The table below covers 15 crystals that contain hafnium. For each one it gives the shear modulus and mean nearest-neighbour distance as I computed them with r2SCAN in the unnamed code.

```
crystal              shear modulus (GPa)  mean nearest-neighbour distance (Å)
HfO2 (P4_2/nmc)                     64.3                               2.0589
Ba2HfTiO6 (Amm2)                    95.0                               2.1278
Zr4HfO10 (I4/m)                    117.1                               2.1964
Hf3Ta5N8 (Amm2)                    195.7                               2.2141
ZrHf3C4 (Pm-3m)                    189.0                               2.3291
HfTa3C4 (Pm-3m)                    237.9                               2.2500
Ba2SrHf3O9 (P4/mmm)                107.6                               2.2427
HfSi2 (Cmcm)                        98.8                               2.5543
Hf3AlC2 (P6_3/mmc)                 130.9                               2.3804
Zr2HfN4 (I-42d)                     25.4                               2.0554
Sc3HfN4 (Pm-3m)                    185.0                               2.2482
HfTiSi4 (F222)                     113.1                               2.5796
HfTi2N3 (I4/mmm)                   180.7                               2.1000
Hf5Se4 (I4/m)                       50.8                               2.7545
HfTiN (Pmn2_1)                     116.7                               2.1358
```

In this set, the shear modulus and the mean nearest-neighbour distance don't seem to be connected in any obvious way.